## Crystals of space group I4/mmm that contain oxygen: band gap, mean nearest-neighbour distance, density and lattice parameter c

Calculated values of band gap, mean nearest-neighbour distance, density and lattice parameter c are reported here for 8 crystals of space group I4/mmm that contain oxygen. All calculations used rev-vdW-DF2 as implemented in CP2K 2026.2.

```
crystal	band gap (eV)	mean nearest-neighbour distance (Å)	density (g/cm³)	c (Å)
Na2HgO2	1.6	2.1483	5.941	13.43
Ba2HfO4	3.4	2.2527	7.355	13.53
Ca4P2O	1.2	2.5257	2.608	15.03
Ba2ZrO4	3.1	2.2665	5.950	13.54
Ba2IrO4	0.0	2.2328	8.024	13.50
Ba2PbO4	1.3	2.2950	7.104	13.40
Ba2GeO4	2.2	2.1796	6.407	13.08
Ca2SiO4	4.4	1.9526	3.779	11.71
```

The largest lattice parameter c in the table belongs to Ca4P2O (15.03 Å), the smallest to Ca2SiO4 (11.71 Å). Where the lattice parameter c is larger, the mean nearest-neighbour distance is usually larger too. Ba2HfO4 and Ba2PbO4 do not follow this tendency. Ba2HfO4 has the larger lattice parameter c (13.53 Å against 13.40 Å), but its mean nearest-neighbour distance is smaller (2.2527 Å against 2.2950 Å).